### Films with (111) faces: surface energy and mean nearest-neighbour distance

We run LDA calculations in Quantum ESPRESSO 7.5 on 11 films with (111) faces and collect their surface energy and mean nearest-neighbour distance in the table below.

```
crystal        crystal structure    film  surface energy (J/m²)  mean nearest-neighbour distance (Å)
YSn3(111)             Cu3Au type   5.3 Å                   0.70                                 3.18
Cs2TeCl6(111)              Fm-3m  17.4 Å                   0.12                                 2.76
ZnPt3(111)            Cu3Au type   4.5 Å                   2.00                                 2.67
Ni(111)                      fcc   9.9 Å                   2.54                                 2.41
Au(111)                      fcc   7.0 Å                   1.19                                 2.86
Al(111)                      fcc  20.9 Å                   0.96                                 2.82
Al2Ru(111)          antifluorite  13.3 Å                   1.52                                 2.45
K2Se(111)           antifluorite   4.3 Å                   0.22                                 3.22
Nb(111)                      bcc   4.7 Å                   2.75                                 2.55
Cu2O(111)                  Pn-3m   4.8 Å                   1.08                                 1.80
In(111)                      fcc  10.7 Å                   0.44                                 3.19
```

Of all these crystals, Cu2O(111) shows the smallest mean nearest-neighbour distance at 1.80 Å, while K2Se(111) reaches 3.22 Å, the largest mean nearest-neighbour distance here. The table shows a clear tendency. Crystals whose surface energy is higher mostly have a mean nearest-neighbour distance that is smaller. Compare YSn3(111) with Cs2TeCl6(111). With 0.70 J/m² against 0.12 J/m², YSn3(111) has the higher surface energy, yet its mean nearest-neighbour distance of 3.18 Å comes out larger than the 2.76 Å we find for Cs2TeCl6(111). We also see it for ZnPt3(111) compared with Cu2O(111): ZnPt3(111) has the higher surface energy, 2.00 J/m² to 1.08 J/m², while its mean nearest-neighbour distance of 2.67 Å is larger than the 1.80 Å we get for Cu2O(111).